# Point defects in crystals that contain titanium, calculated maximum atomic spin moment, density of states near the Fermi level and substitution energy

VASP calculations with PBEsol gave the maximum atomic spin moment, density of states near the Fermi level and substitution energy of the 10 point defects in crystals that contain titanium tabulated below.

```json
[
  {"crystal": "Ti3Ni13", "crystal structure": "P-6m2", "defect": "Co-doped, cell of 48 atoms", "max. spin moment of an atom (μB)": 0.58, "DOS within 0.4 eV of the Fermi level (states/eV per atom)": 1.092, "substitution energy (eV)": 0.4},
  {"crystal": "Ti3AlCo4", "crystal structure": "Im-3m", "defect": "Sn-doped, cell of 32 atoms", "max. spin moment of an atom (μB)": 0.62, "DOS within 0.4 eV of the Fermi level (states/eV per atom)": 0.916, "substitution energy (eV)": 1.1},
  {"crystal": "TiAl4Ag2Mo", "crystal structure": "P4/mmm", "defect": "W-doped, cell of 32 atoms", "max. spin moment of an atom (μB)": 0.93, "DOS within 0.4 eV of the Fermi level (states/eV per atom)": 0.653, "substitution energy (eV)": 0.8},
  {"crystal": "TiCrB4", "crystal structure": "P6/mmm", "defect": "Hf-doped, cell of 24 atoms", "max. spin moment of an atom (μB)": 1.17, "DOS within 0.4 eV of the Fermi level (states/eV per atom)": 0.490, "substitution energy (eV)": 0.5},
  {"crystal": "TiMo3N4", "crystal structure": "P-6m2", "defect": "Mn-doped, cell of 32 atoms", "max. spin moment of an atom (μB)": 2.06, "DOS within 0.4 eV of the Fermi level (states/eV per atom)": 0.451, "substitution energy (eV)": 0.8},
  {"crystal": "Ti3CrN4", "crystal structure": "P4/mmm", "defect": "P-doped, cell of 32 atoms", "max. spin moment of an atom (μB)": 2.25, "DOS within 0.4 eV of the Fermi level (states/eV per atom)": 0.448, "substitution energy (eV)": 4.2},
  {"crystal": "Ti2CrCN2", "crystal structure": "P-3m1", "defect": "B-doped, cell of 24 atoms", "max. spin moment of an atom (μB)": 2.32, "DOS within 0.4 eV of the Fermi level (states/eV per atom)": 0.358, "substitution energy (eV)": 1.0},
  {"crystal": "TiFeO3", "crystal structure": "R-3", "defect": "Ru-doped, cell of 40 atoms", "max. spin moment of an atom (μB)": 3.53, "DOS within 0.4 eV of the Fermi level (states/eV per atom)": 0.348, "substitution energy (eV)": 1.4},
  {"crystal": "TiNbSi4", "crystal structure": "F222", "defect": "Mn-doped, cell of 36 atoms", "max. spin moment of an atom (μB)": 1.26, "DOS within 0.4 eV of the Fermi level (states/eV per atom)": 0.343, "substitution energy (eV)": 1.7},
  {"crystal": "TiC", "crystal structure": "rock salt", "defect": "Mn-doped, cell of 32 atoms", "max. spin moment of an atom (μB)": 2.12, "DOS within 0.4 eV of the Fermi level (states/eV per atom)": 0.190, "substitution energy (eV)": 2.6}
]
```

- Ru-doped TiFeO3 has the largest maximum atomic spin moment in the table (3.53 μB), Co-doped Ti3Ni13 the smallest maximum atomic spin moment (0.58 μB).
- Density of states near the Fermi level and maximum atomic spin moment tend to run opposite ways: a higher density of states near the Fermi level mostly means a smaller maximum atomic spin moment.
- Against this, P-doped Ti3CrN4 has a higher density of states near the Fermi level than Mn-doped TiNbSi4 (0.448 states/eV per atom against 0.343 states/eV per atom) but a larger maximum atomic spin moment (2.25 μB against 1.26 μB).
- With almost equal density of states near the Fermi level, 0.348 states/eV per atom for Ru-doped TiFeO3 and 0.343 states/eV per atom for Mn-doped TiNbSi4, the two differ clearly in maximum atomic spin moment: 3.53 μB against 1.26 μB.